The Fermi velocity, mean nearest-neighbour distance and density of states near the Fermi level of 8 crystals that contain tin appear in the table that follows. They come from calculations with HSE06, carried out in the unnamed code.

| crystal | mean Fermi velocity (×10⁵ m/s) | mean nearest-neighbour distance (Å) | DOS within 0.2 eV of the Fermi level (states/eV per atom) |
|---|---|---|---|
| CoCuAgSn (Pmmm) | 6.01 | 2.6324 | 0.35 |
| InNiSn (half-Heusler) | 12.29 | 2.6672 | 0.28 |
| CdSnSe2 (P4/mmm) | 6.60 | 2.9205 | 0.16 |
| V2Sn (I4/mmm) | 4.82 | 2.6146 | 0.44 |
| CoSn (NiAs type) | 7.32 | 2.5520 | 0.34 |
| NiAu2Sn (P4/mmm) | 9.35 | 2.7894 | 0.34 |
| NiCuPdSn (Pmmm) | 7.90 | 2.6616 | 0.31 |
| NiAuPdSn (P3m1) | 6.29 | 2.5207 | 0.35 |

The largest mean nearest-neighbour distance in the table belongs to CdSnSe2, at 2.9205 Å, and the smallest to NiAuPdSn, at 2.5207 Å. The density of states near the Fermi level and the mean nearest-neighbour distance broadly move in opposite directions: the crystals with a higher density of states near the Fermi level are, for the most part, those with a smaller mean nearest-neighbour distance. Compare CoCuAgSn with CoSn: CoCuAgSn has the higher density of states near the Fermi level, 0.35 states/eV per atom as against 0.34 states/eV per atom, and yet its mean nearest-neighbour distance (2.6324 Å) is larger than that of CoSn (2.5520 Å).